On the band gaps of crystals of space group P2

The table lists the band gaps of 12 crystals of space group P2, calculated with HSE06 in the unnamed code. Before these calculations, the crystal structures were relaxed with PBEsol. The mean atomic mass was derived from the formula rather than computed.

```
crystal     band gap (eV)  mean atomic mass (u)
MgZrTa2O8           5.503                  50.5
Na6WPbO8            3.231                  41.1
MgTa2SiO8           4.960                  45.2
Na6VWO8             2.543                  31.3
Na6WSnO8            4.156                  35.5
MgTiTa2O8           4.435                  46.8
Na6WSiO8            4.546                  29.9
TaNbTe4Se4          0.000                 110.0
ZrHfTiGeO8          4.644                  43.2
TiSiO4              5.787                  23.3
Na6WGeO8            4.614                  32.7
MgHfTa2O8           5.617                  57.7
```

The band gap ranged from 0.000 eV for TaNbTe4Se4 to 5.787 eV for TiSiO4. The values showed no evident connection between mean atomic mass and band gap. Taken as a group, the 4 crystals that contain magnesium averaged 5.129 eV in band gap, the remaining ones 3.690 eV.